Crystals that contain gallium: density, volume per atom and formation energy

WC calculations in SIESTA give the density, volume per atom and formation energy of the 14 crystals that contain gallium listed here.

| crystal | structure | density (g/cm³) | volume per atom (Å³) | formation energy (eV/atom) |
|---|---|---|---|---|
| GaIn3Te3Se | Immm | 6.598 | 27.56 | −0.3277 |
| GaIn5Sb4AsP | Cm | 5.468 | 31.30 | −0.0968 |
| GaIn5Sb2As3P | Cm | 5.415 | 29.21 | −0.1479 |
| Ga3In2As5 | Imm2 | 5.320 | 25.39 | −0.2729 |
| Al2GaInSe6 | R3 | 5.304 | 22.30 | −0.6702 |
| Sc2GaN3 | Immm | 5.186 | 10.76 | −1.6256 |
| GaAs | zinc blende | 5.172 | 23.22 | −0.3283 |
| Al2Ga3InAs4N2 | Cm | 5.101 | 19.14 | −0.3679 |
| Ga5InSb3P3 | Cm | 5.019 | 25.41 | −0.1870 |
| Al2Ga3InAs6 | Cm | 4.775 | 23.98 | −0.3408 |
| GaAlN2 | Cm | 4.692 | 11.03 | −1.1957 |
| AlGaPN | Pmn2_1 | 3.816 | 15.41 | −0.5337 |
| Al2GaAsP2 | P3m1 | 3.352 | 21.51 | −0.4844 |
| Li3AlGa2S6 | C2/m | 3.218 | 16.32 | −1.1255 |

The formation energy is highest for GaIn5Sb4AsP and lowest for Sc2GaN3, at −0.0968 eV/atom and −1.6256 eV/atom. Crystals with a higher formation energy mostly have a larger volume per atom as well. Against this tendency, Al2Ga3InAs4N2 has a higher formation energy than Al2GaInSe6 (−0.3679 eV/atom against −0.6702 eV/atom) and yet a smaller volume per atom (19.14 Å³ against 22.30 Å³). For the 8 crystals that contain indium, the mean formation energy is −0.3014 eV/atom. For the rest it is −0.8822 eV/atom. Such calculations leave open whether all of these crystals can be made. Several exist only on paper.